We consider 10 films with (100) faces that contain germanium. For each of them, mean nearest-neighbour distance and surface energy were calculated with PBEsol, using the unnamed code.

```
crystal	crystal structure	film	mean nearest-neighbour distance (Å)	surface energy (J/m²)
GeSn4Te5(100)	I4	19.7 Å	2.933	0.33
Ge2SnPb2C(100)	I-4m2	4.2 Å	2.416	0.54
SiGe2Pb(100)	Pmn2_1	8.4 Å	2.484	0.78
Co5Si3Ge2(100)	C2/m	6.0 Å	2.301	0.82
Sc5GeTe4(100)	I4/m	9.1 Å	2.728	0.87
LaTaSiGeO8(100)	I-4m2	3.5 Å	1.774	0.90
BaMgAgGe2(100)	I-4m2	9.0 Å	2.746	0.93
ZrPtGe2(100)	Pmn2_1	8.1 Å	2.591	1.37
TiGe2(100)	Fddd	6.2 Å	2.543	1.83
Ru2SiGe(100)	P2_1	9.5 Å	2.430	2.07
```

Now we compare the mean nearest-neighbour distance with the surface energy. In this table, no clear relation between them can be seen.